So we have 13 crystals of two elements. For each, the table shows the density and minimum direct gap, calculated with GFN1-xTB. The code was tblite.

| crystal | structure | density (g/cm³) | minimum direct gap (eV) |
|---|---|---|---|
| Si3N4 | I-43d | 3.192 | 4.871 |
| SiC7 | P-43m | 3.345 | 4.644 |
| AgI | wurtzite | 5.417 | 2.673 |
| SiC5 | P3m1 | 3.354 | 2.594 |
| SiGe | P-6m2 | 3.607 | 1.180 |
| Si3Ge2 | Cm | 3.330 | 0.687 |
| Si2Ge3 | R3m | 3.905 | 0.536 |
| Si3Ge2 | C2/m | 3.330 | 0.481 |
| Si5Ge | I-4m2 | 2.639 | 0.481 |
| Si3Ge | Pm | 2.889 | 0.364 |
| TiS2 | Fd-3m | 3.299 | 0.275 |
| SiGe2 | Cmcm | 4.078 | 0.269 |
| Si5Ge3 | Cmm2 | 3.260 | 0.238 |

The density runs from 2.639 g/cm³ for Si5Ge up to 5.417 g/cm³ for AgI. Compare the minimum direct gap with the density. There's no clear pattern in this table.